# The Young's modulus, density and elastic constant C12 of crystals that contain tantalum

The Young's modulus, density and elastic constant C12 of 15 crystals that contain tantalum are shown below. They were computed with SevenNet 0.13.0 at the SevenNet-0 level. The mean atomic mass is not a calculated result. It follows from the chemical formula.

| crystal | structure | Young's modulus (GPa) | density (g/cm³) | mean atomic mass (u) | C12 (GPa) |
|---|---|---|---|---|---|
| TaFe2 | cubic Laves | 130.87 | 12.44 | 97.5 | 127.7 |
| TaNbW4 | F-43m | 154.73 | 15.96 | 168.2 | 220.2 |
| TiTaW2 | P4/mmm | 104.18 | 15.00 | 149.1 | 181.7 |
| Na2TaNbO6 | R3 | 133.69 | 5.57 | 41.6 | 70.4 |
| TaPt6Mo | P-6m2 | 128.96 | 18.98 | 180.9 | 209.1 |
| TaNbCo4 | P-6m2 | 141.88 | 11.05 | 84.9 | 185.8 |
| TaAlCo2 | P4/mmm | 103.69 | 10.39 | 81.4 | 157.2 |
| Sr2TaBiO6 | R-3 | 121.82 | 7.20 | 66.1 | 116.8 |
| TiTaSiC | R3m | 188.11 | 8.32 | 67.2 | 116.0 |
| LiTaSe2 | P6_3/mmc | 63.84 | 7.77 | 86.5 | 66.4 |
| Mg4Ta2Se9 | P-3c1 | 39.57 | 5.50 | 78.0 | 37.9 |
| HfTa2Nb2C5 | R3m | 349.86 | 11.29 | 78.6 | 186.8 |
| Sr2HfTaO6 | P4/mmm | 186.80 | 7.56 | 63.1 | 83.9 |
| Li2TaPO6 | R-3 | 286.42 | 5.87 | 32.2 | 83.5 |
| Ta2Ru9W | P4/mmm | 120.71 | 13.54 | 121.3 | 253.2 |

The elastic constant C12 of Ta2Ru9W is 253.2 GPa. This is the highest value in the table. The elastic constant C12 of Mg4Ta2Se9 is the lowest, at 37.9 GPa. The elastic constant C12 and the density tend to rise together. A higher elastic constant C12 usually goes with a higher density. Compare TaNbCo4 and TaFe2. The elastic constant C12 is 185.8 GPa for TaNbCo4 and 127.7 GPa for TaFe2. The density is 11.05 g/cm³ for TaNbCo4 and 12.44 g/cm³ for TaFe2. So TaNbCo4 has the higher elastic constant C12 but the lower density. Averaged over the 3 crystals that contain tungsten, the elastic constant C12 is 218.4 GPa. Averaged over the others, it is 120.1 GPa.